### Calculated effective electron masses of crystals of four elements

Calculations with AM05 in SIESTA gave the effective electron masses shown here. The table contains 11 crystals of four elements. Before these calculations, all structures were relaxed with PBE. The mean atomic mass was taken from the formula, not from the calculations.

\begin{tabular}{lrrr}
\hline
crystal & structure & electron mass (mₑ) & mean atomic mass (u) \\
\hline
Al4SbAs2P & R3m & 0.34 & 51 \\
K2NaNb3O9 & P3m1 & 0.83 & 35 \\
Sc2AlIn2N5 & Imm2 & 0.45 & 42 \\
Al4Ga3As6P & Cm & 0.08 & 57 \\
NbSbH2O6 & R-3 & 0.88 & 31 \\
Ba2ZrTiO6 & Pmm2 & 0.67 & 51 \\
HfSiSn2O8 & Immm & 0.28 & 48 \\
Al2Ga2AsP3 & Pm & 0.32 & 45 \\
Li3LaSeC & P3m1 & 0.72 & 42 \\
B3SbAsP & P3m1 & 0.33 & 43 \\
ZrHfGe2O8 & I-4 & 0.78 & 45 \\
\hline
\end{tabular}

NbSbH2O6 has the largest effective electron mass, with 0.88 mₑ. Al4Ga3As6P has the smallest, with 0.08 mₑ. As a rule, a larger effective electron mass comes with a lower mean atomic mass. The trend is clear but not strict. Ba2ZrTiO6 and Al2Ga2AsP3 form an exception. The effective electron mass of Ba2ZrTiO6 is 0.67 mₑ, against 0.32 mₑ for Al2Ga2AsP3. The mean atomic mass of Ba2ZrTiO6 is 51 u, which is higher than the 45 u of Al2Ga2AsP3. Split the table by whether the crystals contain phosphorus. The 4 that do have a mean effective electron mass of 0.27 mₑ. The others average 0.66 mₑ.